**Table of maximum shift of a host atom and defect formation energy for point defects in crystals that contain phosphorus**

This table covers 15 point defects in crystals that contain phosphorus. Their maximum shift of a host atom and defect formation energy were calculated with MACE-MPA-0+D3(BJ) using MACE.

```
crystal     crystal structure                                                      defect  max. shift of a host atom (Å)  defect formation energy (eV)
AlPS4                    P222                  Al vacancy (site 1 of 2), cell of 23 atoms                            1.2                          3.98
GaIn3As3P                 R3m                                 P vacancy, cell of 31 atoms                            1.1                          1.81
Cd2PCl                    R3m                                Cl vacancy, cell of 27 atoms                            0.8                          2.56
In2AsP                    R3m                            H interstitial, cell of 29 atoms                            0.8                          0.97
AlIn3SbP3                 R3m                                Sb vacancy, cell of 31 atoms                            0.7                          0.22
Al4GaB3P8                  Cm                   P vacancy (site 1 of 6), cell of 31 atoms                            0.5                          1.42
AlIn6P7                 I-4m2                   P vacancy (site 3 of 4), cell of 27 atoms                            0.5                          2.64
AlB2PN2                    Cm                   N vacancy (next to 2 B), cell of 35 atoms                            0.5                          3.11
In3AsP2                  P3m1         In vacancy (next to 3 As and 1 P), cell of 23 atoms                            0.4                          2.32
B4PN3                   P-43m                           P-on-N antisite, cell of 64 atoms                            0.2                          2.46
GaInAsP                    Cm                           Ga interstitial, cell of 25 atoms                            0.2                          1.98
GaIn3P4                    Cm                         In-on-Ga antisite, cell of 32 atoms                            0.1                          0.35
Al2Ga3AsP4               Imm2  Al-on-P antisite (next to 3 Al and 1 Ga), cell of 30 atoms                            0.1                          2.98
AlInAsP                   R3m                         As-on-In antisite, cell of 28 atoms                            0.1                          1.11
GaP               zinc blende                          Ga-on-P antisite, cell of 32 atoms                            0.0                          2.42
```

Between the Sb vacancy in AlIn3SbP3, at 0.22 eV, and the Al vacancy in AlPS4, at 3.98 eV, lie all other defect formation energies of the table. Sorting the table by defect formation energy does not bring the maximum shifts of a host atom into any clear order. Averaged over the 8 crystals that contain indium, the defect formation energy is 1.43 eV, against 2.70 eV for the rest. The defects are neutral, and their energies are for atoms exchanged with the pure elements.